So far, 11 films with (100) faces that contain carbon have been calculated with SevenNet-0 in SevenNet 0.13.0, and their surface energy and mean nearest-neighbour distance are listed in the table.

| crystal | crystal structure | film | surface energy (J/m²) | mean nearest-neighbour distance (Å) |
|---|---|---|---|---|
| Zr2CN(100) | P4/nmm | 4.9 Å | 2.7 | 2.2663 |
| Zr6CN5(100) | C2/m | 4.9 Å | 2.3 | 2.2266 |
| Hf2SiC(100) | Imm2 | 7.7 Å | 2.0 | 2.1822 |
| Nb2CN(100) | Imm2 | 9.0 Å | 1.9 | 2.1630 |
| TaNbC2(100) | C2/m | 6.3 Å | 2.8 | 2.1331 |
| TaNb3V2C6(100) | C2/m | 4.6 Å | 2.9 | 2.1053 |
| Si2GeC(100) | Pmn2_1 | 10.1 Å | 0.8 | 2.0121 |
| Fe3C(100) | Pnma | 10.0 Å | 2.9 | 1.9507 |
| ZrCoBC(100) | P4/nmm | 10.1 Å | 2.2 | 1.8406 |
| LaNi2B2C(100) | I4/mmm | 7.6 Å | 1.2 | 1.8379 |
| HfSi4C5(100) | I-4 | 3.5 Å | 2.2 | 1.7586 |

- Although ZrCoBC(100) and LaNi2B2C(100) have nearly the same mean nearest-neighbour distance (1.8406 Å and 1.8379 Å), their surface energies differ clearly, at 2.2 J/m² and 1.2 J/m².
- Here, surface energy seems unrelated to mean nearest-neighbour distance.
- Averaged over the 3 crystals that contain silicon, the surface energy is 1.7 J/m², compared with 2.4 J/m² for all others.